Listed below are the mean nearest-neighbour distance, density of states near the Fermi level and density of 10 crystals of three elements. All values were obtained from calculations with PBE in CP2K 2026.2.

```
crystal            mean nearest-neighbour distance (Å)  DOS within 0.2 eV of the Fermi level (states/eV per atom)  density (g/cm³)
HfV2O6 (C2)                                      1.801                                                      0.217            3.370
CaGa2Sb2 (R-3m)                                  2.749                                                      0.078            4.812
LiPbP (P4_2/mmc)                                 2.561                                                      0.176            5.072
InBSb2 (P-4m2)                                   2.513                                                      0.124            5.701
CoNiSi2 (P2_1)                                   2.343                                                      0.422            6.472
Nb3Ge4Sn (Pmm2)                                  2.674                                                      0.610            6.766
TaGe2Sb (R3m)                                    2.679                                                      0.648            8.640
LuOs2Si2 (I4/mmm)                                2.544                                                      0.600           12.368
NbW2Mo2 (Fmm2)                                   2.740                                                      0.491           13.253
TaW2Mo (P4mm)                                    2.761                                                      0.423           16.331
```

The lowest density of states near the Fermi level is obtained for CaGa2Sb2, with 0.078 states/eV per atom, and the highest for TaGe2Sb, with 0.648 states/eV per atom. For most entries, a higher density of states near the Fermi level is accompanied by a higher density. An exception is found in Nb3Ge4Sn and TaW2Mo: Nb3Ge4Sn has the higher density of states near the Fermi level of the two (0.610 states/eV per atom against 0.423 states/eV per atom), yet its density is lower than that of TaW2Mo (6.766 g/cm³ against 16.331 g/cm³). The density of states near the Fermi level is nearly the same for CoNiSi2 and TaW2Mo, at 0.422 states/eV per atom and 0.423 states/eV per atom. Their density, however, is 6.472 g/cm³ and 16.331 g/cm³.